Table of work function, surface energy and mean nearest-neighbour distance for films with (100) faces

For 12 films with (100) faces, work function, surface energy and mean nearest-neighbour distance were computed at the r2SCAN level with VASP 6.6.1, as listed below.

```
crystal	crystal structure	film	work function (eV)	surface energy (J/m²)	mean nearest-neighbour distance (Å)
AgAu3Pd2(100)	C2/m	11.6 Å	5.147	1.08	2.8306
CoNi2Si6(100)	I4/mmm	5.7 Å	5.093	1.71	2.2966
Co3Ni2Si10(100)	C2/m	10.9 Å	5.020	2.08	2.2708
GaRu3(100)	I4/mmm	7.4 Å	4.830	2.54	2.5507
HfCoNiSi2(100)	P4/nmm	5.5 Å	4.630	2.62	2.3045
CoNiPdSi6(100)	Imm2	3.8 Å	4.599	1.37	2.3065
Cu5Pt(100)	C2/m	10.5 Å	4.516	1.74	2.4853
CuAgAu2Sn2(100)	Immm	6.0 Å	4.488	0.75	2.7027
LaPd2Sb2(100)	P4/nmm	9.3 Å	4.198	0.79	2.7318
LaPd2Ge2(100)	I4/mmm	4.3 Å	4.006	1.22	2.5591
TiSi(100)	Cmmm	3.6 Å	3.763	1.65	2.6655
YScN2(100)	P4/nmm	5.0 Å	2.973	2.83	2.1845
```

The mean nearest-neighbour distance and the surface energy tend to move in opposite directions across the table. GaRu3(100) and CoNi2Si6(100) go against this: GaRu3(100) has the larger mean nearest-neighbour distance (2.5507 Å against 2.2966 Å), yet its surface energy is higher, 2.54 J/m² against 1.71 J/m². Similar mean nearest-neighbour distance does not mean similar surface energy: GaRu3(100) and LaPd2Ge2(100) have 2.5507 Å and 2.5591 Å, yet 2.54 J/m² and 1.22 J/m².